## Calculated volume per atom, band gap, density and effective electron mass of crystals of four elements

For 10 crystals of four elements, the volume per atom, band gap, density and effective electron mass were calculated with LAK using VASP, and the results are collected in the table below.

```
crystal     structure  volume per atom (Å³)  band gap (eV)  density (g/cm³)  electron mass (mₑ)
LiAgB2S4          I-4                  16.0           2.72            3.438               0.470
LuScIn2N4          Cm                  12.9           1.87            8.149               0.184
Zr2SnPb3O9         Cm                  14.8           3.61            7.965               0.383
K3NaTe2O8       P-3m1                  17.0           3.29            3.642               0.530
ScGaIn4N6          P3                  15.2           1.36            6.005               0.187
KScSn2O6         Pmm2                  13.8           2.46            5.030               0.328
ZrHf2SiO8       P-42m                  10.6           4.35            7.886               2.375
Ba3Ti2SnO9       Cmmm                  13.6           2.69            6.285               2.266
Li2HIO           Pnma                  19.1           4.88            2.746               0.412
CaHfAl2O6      P4/mmm                   9.8           2.70            6.262               0.626
```

Of the crystals in the table, Li2HIO has the largest volume per atom (19.1 Å³) and CaHfAl2O6 the smallest (9.8 Å³). On the whole, the volume per atom is smaller where the density is higher. The tendency does not hold for Zr2SnPb3O9 and CaHfAl2O6. The density is 7.965 g/cm³ for Zr2SnPb3O9 and 6.262 g/cm³ for CaHfAl2O6, but the volume per atom of Zr2SnPb3O9, 14.8 Å³, is larger than the 9.8 Å³ of CaHfAl2O6. The atoms of Zr2SnPb3O9 have a mean mass of 71.1 u, compared with 36.9 u for CaHfAl2O6. This alone explains why Zr2SnPb3O9 is the denser of the two despite its larger volume per atom, since density is obtained by dividing the mean atomic mass by the volume per atom. Zr2SnPb3O9 and ZrHf2SiO8 have nearly the same density (7.965 g/cm³ and 7.886 g/cm³), yet their volume per atom differs clearly (14.8 Å³ against 10.6 Å³).